**Density of states near the Fermi level and defect formation energy calculated for point defects in crystals that contain phosphorus**

Listed here are 9 point defects in crystals that contain phosphorus together with their density of states near the Fermi level and defect formation energy, which were obtained from r2SCAN calculations in GPAW 26.7.0.

| crystal | crystal structure | defect | DOS within 0.4 eV of the Fermi level (states/eV per atom) | defect formation energy (eV) |
|---|---|---|---|---|
| WP | WC type | P interstitial, cell of 37 atoms | 0.381 | 5.65 |
| MgPd5P | P4/mmm | Mg-on-P antisite, cell of 28 atoms | 0.429 | 2.21 |
| LiNi2P2 | I4/mmm | P vacancy, cell of 24 atoms | 0.517 | 2.60 |
| TaWMoP3 | P3m1 | P vacancy (next to 3 Mo and 3 Ta), cell of 23 atoms | 0.494 | 3.66 |
| Al3In3P2N4 | P3m1 | In vacancy (site 2 of 3), cell of 35 atoms | 0.108 | -0.21 |
| In2SbP | P3m1 | P-on-In antisite (next to 1 P and 3 Sb), cell of 36 atoms | 0.091 | 1.92 |
| SrCuP | P6_3/mmc | Sr vacancy, cell of 23 atoms | 0.206 | 3.57 |
| TaWMo2P4 | Amm2 | Mo vacancy (site 2 of 2), cell of 23 atoms | 0.335 | 2.30 |
| HfCu2P2 | P-3m1 | Cu interstitial, cell of 31 atoms | 0.165 | 1.48 |

In most cases, a higher defect formation energy goes together with a higher density of states near the Fermi level. An exception is the P interstitial in WP: its defect formation energy (5.65 eV) is higher than that of the P vacancy in LiNi2P2 (2.60 eV), yet its density of states near the Fermi level, 0.381 states/eV per atom, is lower than that of the P vacancy in LiNi2P2 (0.517 states/eV per atom). Likewise, the Sr vacancy in SrCuP shows the higher defect formation energy when compared with the Mg-on-P antisite in MgPd5P (3.57 eV and 2.21 eV, respectively), but its density of states near the Fermi level is lower (0.206 states/eV per atom against 0.429 states/eV per atom). At the upper end of the range of defect formation energy lies the P interstitial in WP with 5.65 eV, and at the lower end the In vacancy in Al3In3P2N4 with -0.21 eV. In these calculations the defects carry no charge, and the energies are referenced to the pure elements, with which atoms are exchanged.